The table below gives volume per atom, elastic constant C11 and elastic constant C13 for 9 crystals of four elements, all calculated with PET-OMat-S using UPET 0.3.1. I can't tell from these calculations whether all of the crystals can be made. Some of them have so far only been described on paper.

\begin{tabular}{lrrrr}
\hline
crystal & structure & volume per atom (Å³) & C11 (GPa) & C13 (GPa) \\
\hline
TiRuWC & P6\_3mc & 12.9 & 412.03 & 163 \\
TaFeNiPt & P4mm & 14.1 & 310.35 & 161 \\
La3MnAl2O9 & P4/mmm & 11.4 & 303.60 & 124 \\
Ti3Al3RhRu5 & P4mm & 14.1 & 343.24 & 120 \\
FeCuGe2O6 & R3 & 10.4 & 270.68 & 85 \\
Zn3Hg3SeS5 & P3m1 & 24.0 & 81.62 & 36 \\
Al4BSb2As3 & R3m & 24.3 & 94.86 & 36 \\
ZnAg2SiTe4 & I-4 & 30.7 & 56.60 & 35 \\
LaCeSb2Te2 & P4mm & 30.6 & 95.76 & 25 \\
\hline
\end{tabular}

I see a general tendency for a higher elastic constant C13 to go with a smaller volume per atom. One exception is TaFeNiPt: its elastic constant C13 is higher than that of FeCuGe2O6 (161 GPa against 85 GPa), yet its volume per atom is larger (14.1 Å³ against 10.4 Å³). The largest volume per atom in the table belongs to ZnAg2SiTe4 (30.7 Å³), the smallest to FeCuGe2O6 (10.4 Å³).